Calculated formation energy and band gap of crystals of four elements

The table lists formation energy and band gap for 9 crystals of four elements, calculated with PBE+D3(BJ) in SIESTA. Mean atomic masses come from the chemical formulas, not from the calculations.

| crystal | formation energy (eV/atom) | band gap (eV) | mean atomic mass (u) |
|---|---|---|---|
| Mg2SnH2O5 (Imm2) | -1.754 | 2.22 | 25 |
| MgZnCdO3 (Cmc2_1) | -1.731 | 1.03 | 42 |
| Cd2SiGeO6 (R3) | -1.749 | 1.90 | 42 |
| Al4TeSeS2 (P3m1) | -0.676 | 0.45 | 47 |
| AlGaIn2S6 (P-6m2) | -0.790 | 0.22 | 52 |
| Ga4TeSeS2 (P3m1) | -0.560 | 0.40 | 69 |
| MgZnCd2Se4 (Imm2) | -0.716 | 1.15 | 79 |
| In4TeSeS2 (P3m1) | -0.485 | 0.27 | 91 |
| Cs4AgAu3O4 (Fmm2) | -0.897 | 1.47 | 108 |

Of all entries, Mg2SnH2O5 has the largest band gap, 2.22 eV, and AlGaIn2S6 the smallest, 0.22 eV. A higher formation energy mostly comes with a smaller band gap. Compare Al4TeSeS2 with AlGaIn2S6: the formation energy of Al4TeSeS2 is higher at -0.676 eV/atom (against -0.790 eV/atom), but its band gap of 0.45 eV is larger than the 0.22 eV of AlGaIn2S6. With PBE+D3(BJ), calculated band gaps tend to fall below measured values.